## Density, formation energy and volume per atom of crystals of space group P4/nmm

We calculate the density, formation energy and volume per atom of 16 crystals of space group P4/nmm. We use PBEsol and run the calculations in VASP. The table below shows the results. The formula fixes the mean atomic mass. The calculations do not produce it.

```json
[
  {"crystal": "SrSbP", "density (g/cm³)": 4.737, "formation energy (eV/atom)": -0.6893, "mean atomic mass (u)": 80, "volume per atom (Å³)": 28.085},
  {"crystal": "CsLiCl2", "density (g/cm³)": 3.190, "formation energy (eV/atom)": -1.9517, "mean atomic mass (u)": 53, "volume per atom (Å³)": 27.429},
  {"crystal": "SrMgSi", "density (g/cm³)": 3.077, "formation energy (eV/atom)": -0.4288, "mean atomic mass (u)": 47, "volume per atom (Å³)": 25.186},
  {"crystal": "In2SbF", "density (g/cm³)": 6.425, "formation energy (eV/atom)": -0.7806, "mean atomic mass (u)": 93, "volume per atom (Å³)": 23.933},
  {"crystal": "YAuSb2", "density (g/cm³)": 9.445, "formation energy (eV/atom)": -0.7021, "mean atomic mass (u)": 132, "volume per atom (Å³)": 23.267},
  {"crystal": "Cd2SeS", "density (g/cm³)": 6.599, "formation energy (eV/atom)": -0.4922, "mean atomic mass (u)": 84, "volume per atom (Å³)": 21.130},
  {"crystal": "LiPd2Sn2", "density (g/cm³)": 7.204, "formation energy (eV/atom)": -0.3832, "mean atomic mass (u)": 91, "volume per atom (Å³)": 21.076},
  {"crystal": "NaAgCl2", "density (g/cm³)": 4.005, "formation energy (eV/atom)": -1.1244, "mean atomic mass (u)": 50, "volume per atom (Å³)": 20.912},
  {"crystal": "CuAuBi", "density (g/cm³)": 13.355, "formation energy (eV/atom)": 0.0552, "mean atomic mass (u)": 156, "volume per atom (Å³)": 19.458},
  {"crystal": "CaZn2Ge2", "density (g/cm³)": 5.577, "formation energy (eV/atom)": -0.3615, "mean atomic mass (u)": 63, "volume per atom (Å³)": 18.822},
  {"crystal": "MgPbO2", "density (g/cm³)": 6.072, "formation energy (eV/atom)": -1.7630, "mean atomic mass (u)": 66, "volume per atom (Å³)": 18.014},
  {"crystal": "CeIr2P2", "density (g/cm³)": 12.086, "formation energy (eV/atom)": -1.0830, "mean atomic mass (u)": 117, "volume per atom (Å³)": 16.116},
  {"crystal": "Ti2Pd", "density (g/cm³)": 7.113, "formation energy (eV/atom)": -0.3278, "mean atomic mass (u)": 67, "volume per atom (Å³)": 15.731},
  {"crystal": "ZrCuSi2", "density (g/cm³)": 5.786, "formation energy (eV/atom)": -0.6131, "mean atomic mass (u)": 53, "volume per atom (Å³)": 15.134},
  {"crystal": "KCeTiO4", "density (g/cm³)": 5.043, "formation energy (eV/atom)": -3.0321, "mean atomic mass (u)": 42, "volume per atom (Å³)": 13.691},
  {"crystal": "NiIrAs", "density (g/cm³)": 13.724, "formation energy (eV/atom)": -0.1193, "mean atomic mass (u)": 109, "volume per atom (Å³)": 13.142}
]
```

Crystals with a higher density mostly have a higher mean atomic mass as well. SrSbP has a density of 4.737 g/cm³ and a mean atomic mass of 80 u. ZrCuSi2 has a higher density, 5.786 g/cm³. Its mean atomic mass, 53 u, is nonetheless lower. This pair goes against the trend. Why is SrSbP less dense than ZrCuSi2 when its atoms are heavier? The volume per atom of SrSbP is 28.085 Å³, while that of ZrCuSi2 is 15.134 Å³. Since density is mass divided by volume per atom, this larger volume outweighs the larger mass. The density of NiIrAs is 13.724 g/cm³. This is the highest value here. The lowest value belongs to SrMgSi, at 3.077 g/cm³.